# Calculated formation energy and band gap on the k-point mesh for crystals that contain manganese

The table lists formation energy and band gap on the k-point mesh for 10 crystals that contain manganese, calculated with PBE+U in VASP. Zero stands for any gap under 0.1 eV. The mean atomic mass requires no calculation, only the formula.

```
crystal	structure	formation energy (eV/atom)	mean atomic mass (u)	gap on the k-point mesh (eV)
HoMn4Cr3O12	Im-3	-2.19	36.63	0.00
Mn3SbF12	Im-3m	-2.80	32.16	0.00
Mn2Au2OF6	Fd-3m	-1.88	57.62	0.00
CaPrMn2O6	Pmn2_1	-2.75	38.69	0.00
KMnSi2O6	C2/c	-2.75	24.62	0.42
Mn3SiSn3O8	Cmc2_1	-1.87	45.13	0.68
Rb4Mn2NiO6	C2/m	-1.66	46.65	1.81
NbMnGaO5	C2/c	-2.48	37.20	2.37
CaMnInF7	C2/c	-3.21	34.28	2.54
RbK2Mn2F7	I4/mmm	-3.02	33.88	3.99
```

The highest formation energy belongs to Rb4Mn2NiO6, at -1.66 eV/atom. The lowest formation energy belongs to CaMnInF7, at -3.21 eV/atom. A higher formation energy tends to go with a higher mean atomic mass, with some exceptions. The trend does not hold for KMnSi2O6 and CaMnInF7. KMnSi2O6 has the higher formation energy, -2.75 eV/atom against -3.21 eV/atom, but its mean atomic mass is lower, 24.62 u against 34.28 u. Likewise, HoMn4Cr3O12 has a higher formation energy than CaPrMn2O6 (-2.19 eV/atom against -2.75 eV/atom), and its mean atomic mass (36.63 u) is nonetheless lower than that of CaPrMn2O6 (38.69 u). The mean formation energy is -2.23 eV/atom among the 7 crystals that contain oxygen and -3.01 eV/atom among the others.